We start from 8 crystals with the rock-salt structure. For each of them the table gives the lattice parameter a, effective electron mass and minimum direct gap, calculated at the MS2 level with GPAW.

| crystal | a (Å) | electron mass (mₑ) | minimum direct gap (eV) |
|---|---|---|---|
| KF | 5.319 | 0.54 | 6.619 |
| NaCl | 5.585 | 0.41 | 5.964 |
| NaBr | 5.939 | 0.34 | 5.000 |
| MgS | 5.188 | 0.35 | 4.682 |
| NaI | 6.453 | 0.29 | 4.488 |
| CaSe | 5.937 | 0.40 | 3.455 |
| SrSe | 6.265 | 0.40 | 3.199 |
| PbTe | 6.434 | 0.13 | 0.649 |

No crystal in the table exceeds NaI in lattice parameter a (6.453 Å), and none falls below MgS (5.188 Å). Compare the effective electron mass with the lattice parameter a: where the first is larger, the second is usually smaller. A counterexample is found in NaCl and MgS: 0.41 mₑ against 0.35 mₑ in effective electron mass, so NaCl has the larger effective electron mass, but 5.585 Å against 5.188 Å in lattice parameter a, so its lattice parameter a is larger. The series NaCl 5.585 Å, NaBr 5.939 Å, NaI 6.453 Å changes only one element, taken from successive rows of the same group, and the lattice parameter a grows every time.